**Band gap, electron affinity and ionisation energy computed for films that contain selenium**

The following table gives calculated band gap, electron affinity and ionisation energy for 12 films that contain selenium. The calculations used PBE and were carried out with VASP 6.6.1. Prior to these calculations, all structures had been relaxed using PBEsol.

| crystal | crystal structure | film | band gap (eV) | electron affinity (eV) | ionisation energy (eV) |
|---|---|---|---|---|---|
| AlTlSeS(11-20) | R3m | 5.5 Å | 2.10 | 3.30 | 5.403 |
| SnPbSeS(11-20) | R3m | 8.4 Å | 0.94 | 3.49 | 4.425 |
| ZnSe(10-10) | wurtzite | 6.9 Å | 1.91 | 3.72 | 5.624 |
| Cd3Te2Se(100) | Imm2 | 9.0 Å | 1.47 | 3.91 | 5.380 |
| InCuSe2(11-20) | P3m1 | 4.1 Å | 1.04 | 3.96 | 5.000 |
| GaCuSeS(010) | Cc | 7.7 Å | 1.25 | 3.98 | 5.229 |
| Cd2SeS(11-20) | P3m1 | 8.4 Å | 1.78 | 4.17 | 5.955 |
| ZnCd2SeS2(010) | Imm2 | 12.2 Å | 1.51 | 4.19 | 5.697 |
| Sn3Se2S(10-10) | P-3m1 | 10.8 Å | 0.25 | 4.22 | 4.468 |
| Ag8SeO3(111) | – | 11 Å, Se at the surface | 0.67 | 4.37 | 5.042 |
| Na3SbSe4(001) | I-43m | 11.1 Å | 1.28 | 4.43 | 5.715 |
| MnZnSe2(11-20) | P3m1 | 8.1 Å | 0.52 | 4.46 | 4.980 |

Of the crystals listed, AlTlSeS(11-20) has the largest band gap (2.10 eV) and Sn3Se2S(10-10) the smallest (0.25 eV). In general, a larger band gap is accompanied by a higher ionisation energy, with some exceptions. The tendency does not hold for AlTlSeS(11-20) and Na3SbSe4(001). Although the band gap of AlTlSeS(11-20) is larger (2.10 eV compared with 1.28 eV), its ionisation energy, 5.403 eV, is lower than that of Na3SbSe4(001), 5.715 eV. Another exception is found for SnPbSeS(11-20) and MnZnSe2(11-20). Of the two, SnPbSeS(11-20) has the larger band gap, at 0.94 eV against 0.52 eV, while its ionisation energy (4.425 eV) is lower than that of MnZnSe2(11-20) (4.980 eV).